**Films that contain aluminium: minimum direct gap and electron affinity**

For 6 films that contain aluminium, the minimum direct gap and electron affinity were calculated with PBEsol using CP2K 2026.2, and the results are given below. The crystal structures used here had been relaxed beforehand with LDA.

```
crystal            crystal structure    film  minimum direct gap (eV)  electron affinity (eV)
Al3As2P(100)                   I-4m2   7.9 Å                      1.6                   4.471
AlGa4P5(11-20)                   R3m   7.6 Å                      1.5                   4.386
Al2Ga2As3P(11-20)                R3m   9.8 Å                      1.2                   4.416
Al3Sb2As(010)                   Imm2  19.0 Å                      0.9                   4.350
YScAlN3(11-20)                  P3m1   4.7 Å                      0.6                   2.864
Al3GaAsP3(11-20)                 R3m   5.8 Å                      0.3                   5.184
```

The largest minimum direct gap in the table is found for Al3As2P(100) (1.6 eV), the smallest for Al3GaAsP3(11-20) (0.3 eV). The electron affinity and the minimum direct gap appear to be unrelated for the crystals listed here.